# Computed ionisation energy and band gap for films with (010) faces

For 6 films with (010) faces, the ionisation energy and band gap were calculated with r2SCAN using GPAW 26.7.0, and the results are collected below.

| crystal | crystal structure | film | ionisation energy (eV) | band gap (eV) |
|---|---|---|---|---|
| ZrHfO4(010) | Pc | 15.7 Å | 7.6 | 4.24 |
| Al4CO4(010) | Cmc2_1 | 8.6 Å | 5.7 | 0.90 |
| Al3As2P(010) | Imm2 | 11.9 Å | 5.7 | 1.47 |
| SiGe(010) | Ama2 | 11.1 Å, H-capped | 4.9 | 1.35 |
| GaIn2SbAs2(010) | Imm2 | 12.9 Å | 4.8 | 0.84 |
| Al2GaBi3(010) | Imm2 | 20.2 Å | 4.4 | 0.28 |

The ionisation energy is highest for ZrHfO4(010), at 7.6 eV, and lowest for Al2GaBi3(010), at 4.4 eV. The band gap is usually larger where the ionisation energy is higher. Compared with SiGe(010), Al4CO4(010) has a higher ionisation energy (5.7 eV versus 4.9 eV) and yet a smaller band gap (0.90 eV versus 1.35 eV).